Values of minimum direct gap, density and volume per atom in crystals that contain copper

The table below lists the minimum direct gap, density and volume per atom of 10 crystals that contain copper, all calculated with PBE in VASP 6.6.1.

| crystal | structure | minimum direct gap (eV) | density (g/cm³) | volume per atom (Å³) |
|---|---|---|---|---|
| NaCuTe2H2 | Pccm | 1.35 | 3.73 | 25.5 |
| Cu3AgBr4 | P-43m | 0.41 | 5.08 | 25.3 |
| CuSbSe2 | Pnma | 0.63 | 5.80 | 24.6 |
| ScZn2CuSe4 | I-42m | 1.39 | 4.75 | 24.3 |
| CuBiSCl2 | Cmcm | 0.65 | 5.50 | 22.7 |
| TaCu3S4 | P-43m | 2.34 | 4.84 | 21.4 |
| NaCuH2S2 | Pccm | 1.58 | 2.47 | 17.1 |
| NaCuO | P4/mmm | 1.36 | 3.85 | 14.7 |
| GaInCu2O4 | Pnnm | 0.47 | 6.08 | 12.8 |
| AlGa2Cu3O6 | C2/m | 1.15 | 5.68 | 11.0 |

As a rough guide, the crystals whose minimum direct gap is larger are mostly the ones whose density is lower. Compare TaCu3S4 with NaCuTe2H2: the minimum direct gap is 2.34 eV for TaCu3S4 and 1.35 eV for NaCuTe2H2, so TaCu3S4 has the larger minimum direct gap. Even so, its density of 4.84 g/cm³ is higher than the 3.73 g/cm³ of NaCuTe2H2. The same kind of exception shows up for CuSbSe2 and Cu3AgBr4. Going by minimum direct gap, CuSbSe2 is ahead with 0.63 eV to 0.41 eV, and still its density of 5.80 g/cm³ is higher than the 5.08 g/cm³ we get for Cu3AgBr4.